Table: mean nearest-neighbour distance and lattice parameter c, crystals of space group P4mm that contain sulfur

Table of mean nearest-neighbour distance and lattice parameter c, calculated with vdW-DF-cx in SIESTA, covering 6 crystals of space group P4mm that contain sulfur.

| crystal | mean nearest-neighbour distance (Å) | c (Å) |
|---|---|---|
| MgSnS2 | 2.5859 | 3.92 |
| PbSnS2 | 2.8072 | 3.96 |
| BeSnS2 | 2.4166 | 3.78 |
| HgSnS2 | 2.6612 | 3.70 |
| CdSnS2 | 2.6687 | 3.72 |
| ZnSnS2 | 2.5339 | 3.72 |

The largest lattice parameter c in the table is that of PbSnS2 (3.96 Å), the smallest that of HgSnS2 (3.70 Å). Sorting by mean nearest-neighbour distance does not put the lattice parameter c in any recognisable order.